**Point defects in crystals that contain magnesium: maximum atomic spin moment and maximum gap near the Fermi level**

The table below lists the maximum atomic spin moment and maximum gap near the Fermi level of 6 point defects in crystals that contain magnesium, all calculated with PBE in VASP. Structure relaxation was done separately, with r2SCAN, ahead of the calculations reported here.

```
crystal	crystal structure	defect	max. spin moment of an atom (μB)	max. gap near the Fermi level (eV)
CsMgF3	cubic perovskite	12.5% In	0.479	3.40
Mg2Al3GaO8	R-3m	Al vacancy, cell of 27 atoms	0.447	3.82
Mg2Zn3S5	R3m	Zn vacancy (site 2 of 3), cell of 29 atoms	0.295	2.07
MgBe4Se4S	Imm2	P-doped, cell of 50 atoms	0.265	2.18
MgCd2Se3	Cmc2_1	Sb-doped, cell of 24 atoms	0.257	0.53
MgS	rock salt	Sb-doped, cell of 54 atoms	0.243	1.52
```

For maximum gap near the Fermi level, the extremes are the Al vacancy in Mg2Al3GaO8 (3.82 eV), with the largest value, and Sb-doped MgCd2Se3 (0.53 eV), with the smallest value. Crystals with a larger maximum atomic spin moment tend to have a larger maximum gap near the Fermi level as well, though there are exceptions. Exceptions exist. Take CsMgF3 with 12.5% In: its maximum atomic spin moment, 0.479 μB, is larger than that of the Al vacancy in Mg2Al3GaO8, 0.447 μB. Yet its maximum gap near the Fermi level, 3.40 eV, is smaller than that of the Al vacancy in Mg2Al3GaO8, 3.82 eV.